## Maximum gap near the Fermi level and maximum shift of a host atom across a set of sulfur interstitials in crystals that contain sulfur

Using PBE+D3(BJ) calculations run in VASP, the maximum gap near the Fermi level and maximum shift of a host atom were determined for 13 sulfur interstitials in crystals that contain sulfur. The results are shown below.

```
crystal     crystal structure                                                                      defect  max. gap near the Fermi level (eV)  max. shift of a host atom (Å)
Ga4Se3S                  P3m1  S interstitial, −2.4% biaxial strain in the (0001) plane, cell of 33 atoms                                 1.0                            1.7
WSeS                    P-6m2                                            S interstitial, cell of 25 atoms                                 0.5                            1.5
Sb2TeSeS                  R3m                                            S interstitial, cell of 36 atoms                                 0.2                            1.2
Sb6Te6Se2S                 Cm                                            S interstitial, cell of 31 atoms                                 0.2                            1.2
InS                     P-6m2                                            S interstitial, cell of 33 atoms                                 0.6                            1.2
Sn2SeS3                  P3m1                                            S interstitial, cell of 37 atoms                                 0.3                            1.1
ZrHfS4                   P2/m                                            S interstitial, cell of 25 atoms                                 0.9                            1.1
HfSeS                    P3m1                                            S interstitial, cell of 28 atoms                                 0.6                            1.1
WMoS4                   P-6m2    S interstitial, −3% biaxial strain in the (0001) plane, cell of 25 atoms                                 0.7                            0.9
Ga3InSe3S                P3m1                                            S interstitial, cell of 33 atoms                                 0.6                            0.8
GaInS2                  P-6m2                                            S interstitial, cell of 33 atoms                                 0.9                            0.8
Al2SeS                  P-6m2  S interstitial, +1.5% biaxial strain in the (0001) plane, cell of 33 atoms                                 1.2                            0.7
Sn4Se3S5                   Cm                                            S interstitial, cell of 25 atoms                                 0.3                            0.4
```

Comparing the maximum gap near the Fermi level with the maximum shift of a host atom across the table reveals no clear trend. Separating the table into the 3 crystals that contain gallium and the rest gives mean values of the maximum gap near the Fermi level of 0.8 eV and 0.6 eV respectively.